## Crystals that contain titanium: calculated volume per atom and bulk modulus

Using MACE, I obtained the volume per atom and bulk modulus of 10 crystals that contain titanium at the MACE-MPA-0 level. These calculated values are listed in the table. The mean atomic mass column requires no calculation, as it is determined by the formula of each crystal.

```
crystal,volume per atom (Å³),mean atomic mass (u),bulk modulus (GPa)
Zr2TiNbO8 (C2/m),12.44,38,191
TiTaMo2 (C2/m),16.41,105,214
TiW4 (C2/m),16.05,157,296
TiTaCo5Ru (Pmm2),12.40,78,213
TiSi2GeO8 (C2),16.70,25,18
HfTiNbVO8 (Pmmm),11.69,42,192
Ti2Nb2CoRu3 (Fmmm),15.01,80,203
TiMo3CN3 (P3m1),10.13,49,347
TiSn3O8 (C222),13.52,44,141
HfTi2VO8 (Pmmm),11.15,38,207
```

I observe a general tendency for the mean atomic mass to be higher in crystals whose bulk modulus is higher, with some exceptions. An exception is HfTi2VO8: its bulk modulus of 207 GPa is higher than that of TiSn3O8 (141 GPa), but its mean atomic mass is lower, 38 u compared with 44 u.

A further exception is found for TiMo3CN3 and TiTaMo2: TiMo3CN3 has the higher bulk modulus (347 GPa against 214 GPa), yet its mean atomic mass of 49 u is lower than the 105 u of TiTaMo2. The 5 crystals that contain oxygen have a mean bulk modulus of 150 GPa, compared with 255 GPa for the remaining ones.